## Calculated work function and net spin moment per atom for films with (11-20) faces

The table below lists the work function and net spin moment per atom of 12 films with (11-20) faces, all calculated with PBEsol in the unnamed plane-wave code.

| crystal | crystal structure | film | work function (eV) | net moment per atom (μB) |
|---|---|---|---|---|
| MnPtSb2(11-20) | – | 8 Å, Pt at the surface | 4.930 | 0.55 |
| Co2Ni2Pt(11-20) | R3m | 7.7 Å | 4.785 | 1.06 |
| CoCu(11-20) | WC type | 6.1 Å | 4.628 | 0.87 |
| CoCu2Ag(11-20) | P3m1 | 6.5 Å | 4.479 | 0.43 |
| FeCoNi(11-20) | P3m1 | 3.7 Å | 4.469 | 1.77 |
| FeNiCu(11-20) | P3m1 | 5.0 Å | 4.441 | 1.13 |
| TiMnSb2(11-20) | – | 8 Å, Ti at the surface | 4.154 | 0.92 |
| TaCo2Cu(11-20) | P3m1 | 4.0 Å | 4.081 | 0.78 |
| NaCrSe2(11-20) | R-3m | 3.7 Å | 4.028 | 0.75 |
| TiCrCN(11-20) | R3m | 7.4 Å | 3.986 | 0.19 |
| EuZn2P2(11-20) | P-3m1 | 8.0 Å | 3.217 | 1.40 |
| CsVBr3(11-20) | P6_3/mmc | 11.2 Å | 3.043 | 0.59 |

MnPtSb2(11-20) has the largest work function in the table, at 4.930 eV, and CsVBr3(11-20) has the smallest work function, at 3.043 eV. The net spin moment per atom does not follow the work function in any clear way across these crystals.